Sheets that contain bromine and their electron affinity, ionisation energy and minimum direct gap

The electron affinity, ionisation energy and minimum direct gap of 6 sheets that contain bromine follow. They were calculated with the unnamed plane-wave code, using r2SCAN+rVV10.

| crystal | form | electron affinity (eV) | ionisation energy (eV) | minimum direct gap (eV) |
|---|---|---|---|---|
| AlBr3 | 3 layers | 2.944 | 7.26 | 4.4 |
| PbBr2 | 2 layers | 4.153 | 7.15 | 3.2 |
| LiBiBr2Cl2 | 5 layers | 4.021 | 7.02 | 3.3 |
| HfBrN | 3 layers | 3.872 | 6.39 | 2.5 |
| GeSnI2Br2 | 3 layers | 4.139 | 5.99 | 2.0 |
| MoTe4Br | 2 layers | 4.008 | 5.16 | 1.2 |

As a rule, the ionisation energy is higher where the minimum direct gap is larger. The rule is not strict. An exception: LiBiBr2Cl2 has a larger minimum direct gap than PbBr2 (3.3 eV against 3.2 eV). Its ionisation energy is lower all the same (7.02 eV against 7.15 eV). The highest ionisation energy belongs to AlBr3, at 7.26 eV. The lowest ionisation energy belongs to MoTe4Br, at 5.16 eV.